Computed values for films that contain antimony: band gap and mean nearest-neighbour distance

The following table gives calculated values for 7 films that contain antimony: the band gap and mean nearest-neighbour distance, obtained with PBE in VASP 6.6.1.

| crystal | crystal structure | film | band gap (eV) | mean nearest-neighbour distance (Å) |
|---|---|---|---|---|
| Al3Ga2InSb6(100) | C2 | 20.0 Å | 0.60 | 2.6991 |
| In5Sb2As3(110) | – | 11 Å, Sb at the surface | 0.35 | 2.6820 |
| In5Sb3As2(100) | I-4m2 | 4.6 Å | 0.86 | 2.7217 |
| MnPtSb(110) | half-Heusler | 4.4 Å | 0.00 | 2.5678 |
| PtSb(10-10) | NiAs type | 3.7 Å | 0.00 | 2.7207 |
| PtSb2(10-10) | P-3m1 | 13.8 Å | 0.00 | 2.6673 |
| Cu2Sb(001) | P4/nmm | 18.5 Å | 0.00 | 2.6139 |

On the whole, the mean nearest-neighbour distance and the band gap rise together: where the mean nearest-neighbour distance is larger, the band gap is mostly larger too. An exception can be seen in PtSb(10-10) and In5Sb2As3(110). With a mean nearest-neighbour distance of 2.7207 Å against 2.6820 Å, PtSb(10-10) has the larger mean nearest-neighbour distance, and still its band gap is smaller: 0.00 eV against 0.35 eV for In5Sb2As3(110).